Calculations with revTPSS in VASP gave the elastic constant C44, Poisson's ratio, elastic constant C12 and shear modulus of 9 elemental crystals. The table shows the results.

\begin{tabular}{lrrrrr}
\hline
crystal & structure & C44 (GPa) & Poisson's ratio & C12 (GPa) & shear modulus (GPa) \\
\hline
Sn & diamond & 25.14 & 0.294 & 33 & 20.2 \\
Si & diamond & 74.67 & 0.230 & 63 & 62.0 \\
Ti & fcc & 66.79 & 0.338 & 102 & 42.7 \\
C & diamond & 566.50 & 0.077 & 136 & 520.3 \\
Cu & fcc & 106.57 & 0.333 & 156 & 66.8 \\
Au & fcc & 45.27 & 0.419 & 166 & 29.9 \\
Fe & bcc & 118.58 & 0.309 & 176 & 99.2 \\
Ni & fcc & 160.65 & 0.296 & 197 & 114.6 \\
W & bcc & 161.00 & 0.287 & 217 & 163.3 \\
\hline
\end{tabular}

The order by shear modulus and the order by elastic constant C44 are identical.